### Comparing effective electron masses across crystals that contain sulfur

For 14 crystals that contain sulfur, the effective electron masses were calculated with LDA. The calculations were done in CP2K 2026.2. The table shows the results. The structures used here come from an earlier relaxation with PBE+D3(BJ). The mean atomic mass follows from the formula alone. No calculation was needed for it.

```
crystal,structure,mean atomic mass (u),electron mass (mₑ)
GaInSeS,P3m1,73.9,0.09
As2S3,Pnma,49.2,0.36
Mo2Se3S,P-6m2,76.8,0.67
GaInS2,P-3m1,62.2,0.14
SiSn3S8,C2/m,53.4,0.37
GaIn3S4,P3m1,67.8,0.12
ZnGa2S4,R-3m,47.6,0.17
Sn2SeS3,Pmc2_1,68.8,0.29
Sb7AsS12,Pm,65.6,0.43
SbAsS3,Pmn2_1,58.6,0.38
As2SeSCl2,P2_1/m,55.3,0.41
MoSeS,P-6m2,69.0,0.64
SbAs7S12,Pm,51.5,0.36
GaS,P6_3mc,50.9,0.17
```

Of all crystals in the table, Mo2Se3S has the largest effective electron mass, at 0.67 mₑ. GaInSeS has the smallest effective electron mass, at 0.09 mₑ. There is no obvious pattern linking the mean atomic mass to the effective electron mass in these data. The mean effective electron mass differs between two groups. It is 0.14 mₑ for the 5 crystals that contain gallium. It is 0.43 mₑ for the others.